Overview of change in volume per atom, substitution energy and distance to the site's neighbours in point defects in crystals that contain gallium

For 10 point defects in crystals that contain gallium, the table gives the change in volume per atom, substitution energy and distance to the site's neighbours calculated with PBEsol in VASP 6.6.1.

| crystal | crystal structure | defect | change in volume (%) | substitution energy (eV) | mean distance to neighbours (Å) |
|---|---|---|---|---|---|
| GaIn2As3 | I-4m2 | P-doped, cell of 30 atoms | -0.785 | -0.02 | 2.4827 |
| LiGa2Ir | Heusler | Si-doped, cell of 32 atoms | -0.409 | -0.12 | 2.5383 |
| Al3GaBiAs3 | R3m | Zn-doped, cell of 32 atoms | -0.736 | 0.09 | 2.4522 |
| AlGaAsN | R3m | In-doped, cell of 28 atoms | 2.624 | 0.69 | 2.4359 |
| GaN | Cmc2_1 | Mg-doped, −1.2% biaxial strain in the (11-20) plane, cell of 32 atoms | 0.583 | 1.23 | 2.0304 |
| MnGaNi | P6_3/mmc | Cu-doped, cell of 36 atoms | -0.124 | 0.13 | 2.6517 |
| GaB2P3 | P3m1 | Se-doped, cell of 24 atoms | 0.677 | 0.84 | 2.1035 |
| GaInP2 | Pm | Ge-doped, cell of 24 atoms | 0.948 | 1.40 | 2.4916 |
| GaIn2Te3 | P-3m1 | S-doped, cell of 24 atoms | -2.307 | -0.09 | 2.9097 |
| GaFe3 | P6_3/mmc | Al-doped, cell of 24 atoms | 0.109 | -0.12 | 2.5570 |

Substitution energy and change in volume per atom tend to rise together here: a larger change in volume per atom mostly comes with a higher substitution energy. Compared with Zn-doped Al3GaBiAs3, Al-doped GaFe3 has the larger change in volume per atom (0.109 % against -0.736 %), yet its substitution energy, at -0.12 eV against 0.09 eV, is lower.

The defects are neutral, and their energies are for atoms exchanged with the pure elements.